**Volume per atom and density of states near the Fermi level for a set of crystals that contain nitrogen**

Listed below are the volume per atom and density of states near the Fermi level of 11 crystals that contain nitrogen. All values were obtained from calculations with PBE in VASP 6.6.1.

| crystal | structure | volume per atom (Å³) | DOS within 0.2 eV of the Fermi level (states/eV per atom) |
|---|---|---|---|
| Ti4NbN5 | C2/m | 9.84 | 0.44 |
| TiWCN | R3m | 10.18 | 0.34 |
| Hf2Ti2WN5 | Imm2 | 10.60 | 0.47 |
| HfTaNb2N4 | C2/m | 11.07 | 0.31 |
| Mn6Co2CN | P4/mmm | 11.25 | 0.93 |
| ZrHf2Nb2N5 | R3m | 11.39 | 0.37 |
| Re2N | P6_3/mmc | 11.63 | 0.38 |
| Hf5CN4 | I4/mmm | 11.84 | 0.29 |
| Zr2CN | P-3m1 | 12.62 | 0.34 |
| Sc2TiAgN4 | P-6m2 | 13.20 | 0.19 |
| Al2GaAs2N | Imm2 | 18.72 | 0.03 |

Al2GaAs2N is found to have the largest volume per atom in the table (18.72 Å³), while Ti4NbN5 has the smallest (9.84 Å³). Crystals with a higher density of states near the Fermi level mostly have a smaller volume per atom.

An exception is found in Mn6Co2CN and TiWCN: Mn6Co2CN has the higher density of states near the Fermi level of the two (0.93 states/eV per atom against 0.34 states/eV per atom), yet its volume per atom is larger than that of TiWCN (11.25 Å³ against 10.18 Å³). A further exception is given by Re2N and HfTaNb2N4. The higher density of states near the Fermi level is found for Re2N (0.38 states/eV per atom against 0.31 states/eV per atom), yet its volume per atom (11.63 Å³) is larger than that of HfTaNb2N4 (11.07 Å³).